Single layers: maximum atomic spin moment and energy above the bulk

Below are the maximum atomic spin moment and energy above the bulk of 17 single layers. All values come from r2SCAN+rVV10 calculations run in VASP.

```
crystal   max. spin moment of an atom (μB)  energy above the bulk (J/m²)
CoC2S2N2                             0.906                           0.3
NiBr2                                1.508                           0.2
NiH2O2                               1.685                           0.7
NiIClO8                              1.687                           0.2
CoCl2                                2.626                           0.2
CoMoTeO6                             2.707                           0.5
CoH2O2                               2.708                           0.7
CrClO                                2.908                           0.2
CrPS4                                2.994                           0.3
CrBr3                                3.043                           0.2
CrSBr                                3.054                           0.2
VCrP2Se8                             3.102                           0.3
FeBr2                                3.580                           0.2
CrH2O2                               3.634                           0.9
FeH2O2                               3.675                           0.7
MnGeTe3                              4.091                           0.3
MnPS3                                4.425                           0.3
```

At 4.425 μB, the maximum atomic spin moment of MnPS3 is the largest in the set, while CoC2S2N2 comes lowest with 0.906 μB. As far as this table goes, knowing the maximum atomic spin moment says little about the energy above the bulk. The maximum atomic spin moment of FeBr2 (3.580 μB) is close to that of CrH2O2 (3.634 μB), but the energy above the bulk is not: 0.2 J/m² compared with 0.9 J/m².